The following 8 crystals that contain phosphorus are listed with their maximum zone-centre phonon frequency without LO shift, minimum optical phonon frequency and mean nearest-neighbour distance, as calculated in MACE 0.3.16 with MACE-MPA-0. Mean atomic mass: from the formula, not from the calculations.

```
crystal    structure  mean atomic mass (u)  max. phonon at Γ, no LO shift (cm⁻¹)  min. optical phonon at Γ (cm⁻¹)  mean nearest-neighbour distance (Å)
GaBPN           P3m1                    31                                593.71                              124                                 1.80
Li2TaPO6          R3                    32                                862.90                              185                                 1.81
FeNi2PO6          R3                    30                                731.90                              169                                 1.82
VMnAsP          P3m1                    53                                324.16                              201                                 2.36
Ga4SbAsP2        R3m                    67                                352.60                               43                                 2.44
MnPbAsP         P3m1                    92                                304.45                               38                                 2.45
NbP         P6_3/mmc                    62                                357.47                               99                                 2.46
In4As3P          R3m                    89                                302.10                               36                                 2.64
```

The minimum optical phonon frequency of VMnAsP, 201 cm⁻¹, is the highest in the table. That of In4As3P, 36 cm⁻¹, is the lowest. Mean atomic mass and minimum optical phonon frequency tend to move in opposite directions: where mean atomic mass is higher, minimum optical phonon frequency is mostly lower. Against the tendency: mean atomic mass 53 u for VMnAsP and 31 u for GaBPN, minimum optical phonon frequency 201 cm⁻¹ and 124 cm⁻¹. The minimum optical phonon frequency of VMnAsP is thus higher despite its higher mean atomic mass. Crystals that contain arsenic (4 of them) average 80 cm⁻¹ in minimum optical phonon frequency. The remaining crystals average 144 cm⁻¹.

Calculations of this kind do not determine which crystals can be made. Some of those listed exist only on paper.